### Table of band gap, density and shortest interatomic distance for crystals of three elements

We calculated band gap, density and shortest interatomic distance for 9 crystals of three elements. The method was r2SCAN. The program was the unnamed code. The results are listed below.

\begin{tabular}{lrrrr}
\hline
crystal & structure & band gap (eV) & density (g/cm³) & shortest distance (Å) \\
\hline
RbBiF6 & R-3 & 3.87 & 5.1 & 2.006 \\
CsHS & I4/m & 3.89 & 3.5 & 1.354 \\
V2AlC & P6\_3/mmc & 0.00 & 5.0 & 2.009 \\
Cs2PtH6 & Fm-3m & 4.25 & 4.3 & 1.642 \\
Li2PdO3 & C2/m & 1.89 & 5.2 & 2.007 \\
LaAlO3 & R-3c & 4.39 & 6.5 & 1.903 \\
MgAl2C2 & P-3m1 & 2.13 & 3.0 & 2.002 \\
GaCuSe2 & chalcopyrite & 0.57 & 5.5 & 2.408 \\
Ba2MgH6 & P-3m1 & 3.44 & 4.0 & 1.970 \\
\hline
\end{tabular}

The shortest interatomic distance ranges from 1.354 Å for CsHS to 2.408 Å for GaCuSe2. The shortest interatomic distances mostly run against the band gaps. A crystal with a larger band gap usually has a smaller shortest interatomic distance. LaAlO3 and CsHS run against this tendency. The band gap of LaAlO3 is larger, at 4.39 eV against 3.89 eV. Yet its shortest interatomic distance is larger, at 1.903 Å against 1.354 Å.